Each row is one of 8 crystals of space group P2/m. The columns give the density of states near the Fermi level and lattice parameter c. These were calculated in VASP with revTPSS.

| crystal | DOS within 0.2 eV of the Fermi level (states/eV per atom) | c (Å) |
|---|---|---|
| Ni3Pt | 1.231 | 4.39 |
| RuW3 | 0.844 | 5.18 |
| W3Mo | 0.456 | 5.24 |
| NbWMo2 | 0.456 | 5.28 |
| AlNiCu2 | 0.439 | 4.29 |
| NbW3 | 0.370 | 5.28 |
| TaW3 | 0.345 | 5.28 |
| AlCu2Pt | 0.331 | 4.52 |

There is no clear link between the density of states near the Fermi level and the lattice parameter c here. The density of states near the Fermi level ranges from 0.331 states/eV per atom for AlCu2Pt to 1.231 states/eV per atom for Ni3Pt.